### Comparing silver-doped crystals by change in volume per atom, substitution energy and distance to the site's neighbours

What follows is a set of 10 silver-doped crystals, with the change in volume per atom, substitution energy and distance to the site's neighbours of each worked out by calculation with PET-MAD-S 1.6 in UPET.

```
crystal	crystal structure	defect	change in volume (%)	substitution energy (eV)	mean distance to neighbours (Å)
Y3Pt4	R-3	Ag-doped, cell of 28 atoms	0.582	1.933	2.92
In2Hg5Te8	I-4m2	Ag-doped, cell of 30 atoms	-0.855	0.489	2.76
Mg3Sb2	P-3m1	Ag-doped, cell of 30 atoms	-0.696	1.028	2.93
CdSnP2	R3m	Ag-doped, cell of 28 atoms	-1.169	1.060	2.45
CoPtSi2	Pmn2_1	Ag-doped, cell of 32 atoms	0.567	2.667	2.61
Mo	bcc	Ag-doped, cell of 32 atoms	-0.012	1.963	2.79
InPt5P	P4/mmm	Ag-doped, cell of 28 atoms	-0.355	1.747	2.86
HfTiB4	P6/mmm	Ag-doped, cell of 24 atoms	2.975	6.269	2.48
Al3Pd2	C2/m	Ag-doped, −1.5% biaxial strain in the (11-20) plane, cell of 30 atoms	0.478	1.906	2.72
Ir3Mo	P6_3/mmc	Ag-doped, cell of 24 atoms	0.688	2.142	2.77
```

No crystal in the table has a substitution energy above that of Ag-doped HfTiB4, which comes to 6.269 eV, and none falls below that of Ag-doped In2Hg5Te8, at 0.489 eV. On the whole, crystals with a larger change in volume per atom also have a higher substitution energy, though the rule is not strict. The trend is not without exceptions. The change in volume per atom of Ag-doped Y3Pt4 is larger than that of Ag-doped CoPtSi2, 0.582 % compared with 0.567 %, but the substitution energy of Ag-doped Y3Pt4 is lower: 1.933 eV against 2.667 eV. The defects here are neutral, and their energies refer to atoms exchanged with the pure elements.